We calculate the electron affinity, band gap and ionisation energy of 9 films that contain hydrogen. We use PBE and run the calculations in SIESTA 5.4.2. The table below shows the results. All structures are first relaxed with PBEsol. Only then do we compute the values.

| crystal | crystal structure | film | electron affinity (eV) | band gap (eV) | ionisation energy (eV) |
|---|---|---|---|---|---|
| K2PtH4(100) | I4/mmm | 5.7 Å | 1.430 | 3.1 | 4.545 |
| CuH(10-10) | wurtzite | 4.9 Å | 4.028 | 0.2 | 4.236 |
| LaAlH6(11-20) | R-3m | 16.1 Å | 3.057 | 2.2 | 5.250 |
| La4H3N3(100) | P2/m | 18.0 Å | 2.142 | 1.3 | 3.474 |
| CsKMnH6(110) | F-43m | 6.0 Å | 2.424 | 2.5 | 4.889 |
| Si3H(111) | – | 9 Å, H-capped, H at the surface | 3.683 | 1.1 | 4.812 |
| AlH3(11-20) | R-3c | 6.6 Å | 3.946 | 2.3 | 6.213 |
| MgZnHF3(110) | Cmcm | 13.5 Å | 2.203 | 5.5 | 7.696 |
| AlHO2(001) | Pa-3 | 11.9 Å | 2.667 | 4.3 | 7.013 |

The band gap and the ionisation energy tend to rise together. A larger band gap usually goes with a higher ionisation energy. LaAlH6(11-20) has a band gap of 2.2 eV and an ionisation energy of 5.250 eV. K2PtH4(100) has a larger band gap, 3.1 eV. Its ionisation energy, 4.545 eV, is nonetheless lower. This pair goes against the trend. CuH(10-10) shows the smallest band gap, 0.2 eV. MgZnHF3(110) shows the largest, 5.5 eV.